Calculations with GPAW 26.7.0 at the PBE+D3(BJ) level have now been completed for 14 crystals of three elements, and the table gives their density, minimum optical phonon frequency, Poisson's ratio and shear modulus.

| crystal | density (g/cm³) | min. optical phonon at Γ (cm⁻¹) | Poisson's ratio | shear modulus (GPa) |
|---|---|---|---|---|
| WMo3S8 (P-6m2) | 5.8 | 22.67 | 0.20 | 46.31 |
| ReSeS (P-3m1) | 9.2 | 23.97 | 0.26 | 30.34 |
| Hf2SeS3 (P3m1) | 6.6 | 24.67 | 0.21 | 27.88 |
| Hf3Se5S (P3m1) | 7.5 | 20.53 | 0.21 | 27.76 |
| Ga4SeS3 (Cm) | 4.2 | 65.19 | 0.25 | 20.44 |
| TiSnSe4 (P3m1) | 5.7 | 22.24 | 0.27 | 19.05 |
| GaInS2 (P-3m1) | 4.3 | 21.68 | 0.26 | 18.68 |
| Au2WS4 (P-42m) | 6.9 | 35.59 | 0.27 | 16.55 |
| GaInSe2 (P-3m1) | 5.3 | 18.14 | 0.26 | 16.50 |
| Au2SO4 (Fddd) | 7.1 | 21.77 | 0.38 | 10.62 |
| TiPbI6 (R3) | 5.5 | 27.76 | 0.25 | 7.47 |
| YScCl6 (R3) | 2.6 | 61.85 | 0.29 | 7.26 |
| NbBiBr8 (C2/m) | 4.9 | 32.04 | 0.28 | 6.76 |
| TiPbBr6 (R3) | 4.8 | 26.70 | 0.29 | 6.25 |

Ranked by shear modulus, WMo3S8 stands at the top with 46.31 GPa and TiPbBr6 at the bottom with 6.25 GPa. Crystals with a higher shear modulus mostly have a lower Poisson's ratio, though not in every case. For TiSnSe4 and TiPbI6, things go the other way: TiSnSe4 leads in shear modulus with 19.05 GPa against 7.47 GPa, but its Poisson's ratio is higher, at 0.27 compared with 0.25. One more exception appears for Au2SO4 and NbBiBr8. Even though Au2SO4 has the higher shear modulus, 10.62 GPa versus 6.76 GPa for NbBiBr8, the Poisson's ratio of Au2SO4 is higher, with 0.38 versus 0.28.